Calculations with PET-OMAD-S in UPET were made for 7 crystals of space group Fddd, and the maximum zone-centre phonon frequency without LO shift, Poisson's ratio and lattice parameter b obtained from them are listed below.

```
crystal,"max. phonon at Γ, no LO shift (cm⁻¹)",Poisson's ratio,b (Å)
Na2Pd3Se4,267.1,0.3592,10.25
In2Ru,222.6,0.3404,8.77
Ga2Ru,280.4,0.2831,8.14
Al2Ru,457.9,0.2565,7.97
RuB2,699.0,0.2456,6.63
NaC8,1399.8,0.2088,8.60
TiSi2,425.9,0.2044,8.17
```

Among the crystals of the table, Na2Pd3Se4 had the highest Poisson's ratio, at 0.3592, and TiSi2 the lowest, at 0.2044. As a tendency, the Poisson's ratio decreased across the table as the maximum zone-centre phonon frequency without LO shift increased. An exception was found in RuB2 and TiSi2. Although the maximum zone-centre phonon frequency without LO shift was higher for RuB2 (699.0 cm⁻¹) than for TiSi2 (425.9 cm⁻¹), the Poisson's ratio of RuB2 was higher: 0.2456 against 0.2044.